Project table of crystals that contain silicon with effective hole mass and mean nearest-neighbour distance

For this entry we calculated the effective hole mass and mean nearest-neighbour distance of 12 crystals that contain silicon, using PBE+D3(BJ) as implemented in VASP. No calculation is needed for the mean atomic mass: it follows from the chemical formula.

```
crystal	hole mass (mₑ)	mean atomic mass (u)	mean nearest-neighbour distance (Å)
ZrHfSi2O8 (Pmm2)	2.843	37.82	1.8658
ZnAl2SiO6 (P-3m1)	1.367	24.34	1.8116
SiO2 (I4/mcm)	2.705	20.03	1.6728
Si2GeSnO8 (P1)	3.103	31.29	1.6923
SiSeS (Pban)	1.228	46.37	2.2041
Hg6Si2O7 (C2/m)	0.760	91.45	1.8577
SiGeN2 (R3m)	0.951	32.18	1.8198
SiSeS (Pbam)	1.250	46.37	2.1943
SiPbBr6 (C2)	1.536	89.34	2.4992
SiPCl (Ima2)	1.062	31.50	2.2004
SiSe2 (Ibam)	1.201	62.01	2.2967
SiPbC2 (P6_3mc)	0.261	64.83	1.9756
```

Of all the entries, SiPbBr6 has the largest mean nearest-neighbour distance, at 2.4992 Å, and SiO2 has the smallest, at 1.6728 Å. Where the mean nearest-neighbour distance is larger, the mean atomic mass is usually higher too. An exception to watch for is SiSeS (Pban). Its mean nearest-neighbour distance of 2.2041 Å is above the 1.8577 Å of Hg6Si2O7, and still its mean atomic mass (46.37 u) is lower than that of Hg6Si2O7 (91.45 u).